# Films with (010) faces: mean nearest-neighbour distance, surface energy and work function

The table contains 15 films with (010) faces together with their mean nearest-neighbour distance, surface energy and work function, which were calculated with PBEsol in VASP 6.6.1.

```
crystal,crystal structure,film,mean nearest-neighbour distance (Å),surface energy (J/m²),work function (eV)
VMnB2(010),Amm2,9.0 Å,1.9452,4.430,4.7
Ta3CN2(010),Amm2,13.5 Å,2.0518,3.796,4.7
WMo2(010),Fmmm,8.9 Å,2.6573,3.260,4.8
MnW(010),Cmmm,8.6 Å,2.5534,3.159,4.9
W6C5(010),C2/m,4.6 Å,2.1222,3.109,4.9
FeCo(010),Cmmm,11.9 Å,2.3897,2.635,5.0
W3Si5Ge(010),Cm,4.6 Å,2.5100,2.324,4.6
Ni2SiGe(010),Pmn2_1,15.7 Å,2.2994,1.963,4.7
NiSi(010),Pmmn,8.2 Å,2.3036,1.913,4.9
Nb2SnS(010),Imm2,7.1 Å,2.5465,1.829,4.3
TaNbAs4(010),Cm,10.1 Å,2.5604,1.816,4.6
TaNbVC3(010),Imm2,6.6 Å,2.0943,1.637,3.8
BaSrCuO3(010),Imm2,6.0 Å,2.1282,0.969,3.3
BaN2(010),C2/c,4.4 Å,1.7081,0.708,1.8
Li2CuO2(010),Immm,5.5 Å,1.9039,0.698,3.3
```

At the top end, the work function of FeCo(010) was 5.0 eV. At the bottom end was BaN2(010), with a work function of 1.8 eV. When the crystals were compared, those with a higher surface energy mostly also had a larger work function. An exception to this was VMnB2(010): its surface energy (4.430 J/m²) was higher than that of FeCo(010) (2.635 J/m²), but its work function (4.7 eV) was smaller than that of FeCo(010) (5.0 eV).